PySCF was used with PBEsol to calculate band gaps. The calculations cover 6 crystals that contain nitrogen. The table below gives the results. The crystal structures were relaxed beforehand with PBE. Unlike the other values, the mean atomic mass requires no calculation. The formula determines it.

| crystal | structure | mean atomic mass (u) | band gap (eV) |
|---|---|---|---|
| ScAlN2 | P-4m2 | 24.99 | 2.0 |
| Ge3N4 | P6_3/m | 39.13 | 1.9 |
| TaW2N3 | P-62c | 98.44 | 0.0 |
| YSc2GaN4 | P4/mmm | 38.07 | 0.2 |
| Ga4PN3 | P-43m | 43.99 | 0.0 |
| Nb4C3N | Pm-3m | 52.71 | 0.0 |

As a rule, the mean atomic mass is lower in crystals whose band gap is larger. Compare Ge3N4 with YSc2GaN4. The band gap is 1.9 eV for Ge3N4 and 0.2 eV for YSc2GaN4, so it is larger for Ge3N4. The mean atomic mass is 39.13 u for Ge3N4 and 38.07 u for YSc2GaN4, which is higher for Ge3N4.